## Crystals that contain vanadium: computed volume per atom and c-axis Drude plasma energy

Calculations with PBE+D3(BJ) in VASP were carried out for 7 crystals that contain vanadium, and the resulting volume per atom and c-axis Drude plasma energy are collected in the table.

| crystal | volume per atom (Å³) | c-axis Drude plasma energy (eV) |
|---|---|---|
| VS2 (CdI2 type) | 15.96 | 2.71 |
| VS2 (R3m) | 16.21 | 1.60 |
| VWSeS3 (P3m1) | 17.49 | 1.13 |
| VSe2 (CdI2 type) | 18.78 | 2.11 |
| VSe2 (R3m) | 19.00 | 1.56 |
| VSe2 (P6_3/mmc) | 19.18 | 1.70 |
| VTe2 (CdI2 type) | 23.42 | 1.99 |

No clear relation between volume per atom and c-axis Drude plasma energy is seen in this table. When only the 4 crystals that contain selenium are considered, the mean c-axis Drude plasma energy is 1.62 eV. The rest average 2.10 eV. A steady decrease in c-axis Drude plasma energy is seen when one element is replaced by the next one down its group: VS2 (CdI2 type) 2.71 eV, VSe2 (CdI2 type) 2.11 eV, VTe2 1.99 eV.